**Antimony-doped crystals, change in volume per atom, distance to the site's neighbours and substitution energy from calculation**

Table contents: change in volume per atom, distance to the site's neighbours and substitution energy of 15 antimony-doped crystals, from PBE calculations performed with VASP.

```
crystal     crystal structure                                                             defect  change in volume (%)  mean distance to neighbours (Å)  substitution energy (eV)
CsBi2             cubic Laves                                         Sb-doped, cell of 24 atoms                  -0.6                            3.445                      0.10
Si7Sn                   P-43m                                         Sb-doped, cell of 32 atoms                  -0.3                            2.588                      0.38
Cd2TeSe                  P3m1                                         Sb-doped, cell of 36 atoms                  -0.2                            2.780                      1.55
Sn2SeS3                  Ima2                                         Sb-doped, cell of 24 atoms                   0.2                            2.687                      0.84
FeCu2SnS4                Fmm2                                         Sb-doped, cell of 32 atoms                   0.7                            2.594                      0.87
Hg2SeS                   P3m1                                         Sb-doped, cell of 36 atoms                   1.0                            2.750                      1.23
Mg2SnPb3S6               P3m1                                         Sb-doped, cell of 36 atoms                   1.0                            3.051                      2.21
SnO2                 P4_2/mnm                                         Sb-doped, cell of 24 atoms                   1.5                            2.074                      1.07
GeSn3O8                  Immm                                         Sb-doped, cell of 24 atoms                   1.5                            2.057                      1.13
LaRuSi                 P4/nmm                                         Sb-doped, cell of 24 atoms                   2.0                            2.674                      0.41
W2MoSi4Ge2                 Cm                                         Sb-doped, cell of 27 atoms                   2.1                            2.750                      1.58
TiMnO3                    R-3                                         Sb-doped, cell of 40 atoms                   2.2                            2.148                      6.28
WSi2                   I4/mmm                                         Sb-doped, cell of 27 atoms                   2.8                            2.721                      2.75
MgZnO2                 P4/mmm  Sb-doped, +3% biaxial strain in the (001) plane, cell of 32 atoms                   3.6                            2.287                      3.70
Ni2SiO4                spinel                                         Sb-doped, cell of 28 atoms                   5.8                            2.263                      1.43
```

The data show a general trend of substitution energy rising with change in volume per atom. Compared with Sb-doped Cd2TeSe, Sb-doped LaRuSi has a larger change in volume per atom (2.0 % against -0.2 %), while its substitution energy is lower (0.41 eV against 1.55 eV). Averaged over the 5 crystals that contain oxygen, the substitution energy is 2.72 eV. The other crystals average 1.19 eV. All defects are neutral, and their energies refer to exchange of atoms with the pure elements.